## Computed band gap and lattice parameter a of crystals of space group Pmm2 that contain arsenic

Using CP2K 2026.2 with PBEsol, we computed the band gap and lattice parameter a of 14 crystals of space group Pmm2 that contain arsenic. The results are listed in the table.

| crystal | band gap (eV) | a (Å) |
|---|---|---|
| Al5GaAs6 | 1.385 | 4.0503 |
| AlGaAsP | 1.125 | 3.9512 |
| Al3InSbAsP2 | 0.684 | 4.1161 |
| B4SbAsP2 | 0.577 | 3.3773 |
| Ga3AlAs4 | 0.542 | 4.0393 |
| Al4SbAsP2 | 0.457 | 4.0542 |
| GaB5As6 | 0.191 | 3.4844 |
| AlIn3SbAsP2 | 0.174 | 4.2805 |
| GaIn5As6 | 0.000 | 4.2869 |
| Ru2AsS | 0.000 | 2.8917 |
| Co2Pd2BiSbAs2 | 0.000 | 3.8376 |
| GaInSbAs | 0.000 | 4.3165 |
| CoPdSbAs | 0.000 | 3.7947 |
| In4SbAsP2 | 0.000 | 4.3308 |

In4SbAsP2 came out with the largest lattice parameter a, 4.3308 Å, and Ru2AsS with the smallest lattice parameter a, 2.8917 Å. The band gap and the lattice parameter a did not appear to be related in any clear way.